### Survey of isotopically pure lattice thermal conductivity at 300 K and shear modulus in crystals of three elements

We ran r2SCAN calculations in VASP 6.6.1 for 6 crystals of three elements. The table gives the resulting isotopically pure lattice thermal conductivity at 300 K and shear modulus for each of them.

```json
[
  {"crystal": "GaAl3N4 (P-43m)", "lattice thermal conductivity at 300 K, single isotopes (W/(m K))": 134.2, "shear modulus (GPa)": 124.2},
  {"crystal": "GaAlN2 (P3m1)", "lattice thermal conductivity at 300 K, single isotopes (W/(m K))": 201.1, "shear modulus (GPa)": 121.5},
  {"crystal": "GaAlP2 (R3m)", "lattice thermal conductivity at 300 K, single isotopes (W/(m K))": 56.2, "shear modulus (GPa)": 55.2},
  {"crystal": "In4AsP3 (P-43m)", "lattice thermal conductivity at 300 K, single isotopes (W/(m K))": 45.0, "shear modulus (GPa)": 33.2},
  {"crystal": "In4SbP3 (P-43m)", "lattice thermal conductivity at 300 K, single isotopes (W/(m K))": 20.1, "shear modulus (GPa)": 30.5},
  {"crystal": "AlIn2Sb3 (P3m1)", "lattice thermal conductivity at 300 K, single isotopes (W/(m K))": 13.8, "shear modulus (GPa)": 25.4}
]
```

At the top of the range, the shear modulus of GaAl3N4 is highest, at 124.2 GPa. At the bottom sits AlIn2Sb3, with 25.4 GPa. Sorting the table by isotopically pure lattice thermal conductivity at 300 K shows that the shear modulus mostly increases along with it, in the sense that a higher isotopically pure lattice thermal conductivity at 300 K tends to go with a higher shear modulus. Not every crystal fits, though. GaAlN2 has an isotopically pure lattice thermal conductivity at 300 K of 201.1 W/(m K) against 134.2 W/(m K) for GaAl3N4, but its shear modulus, at 121.5 GPa, is lower than the 124.2 GPa of GaAl3N4. For the 3 entries that contain indium, the mean shear modulus comes to 29.7 GPa, while the remaining crystals average 100.3 GPa.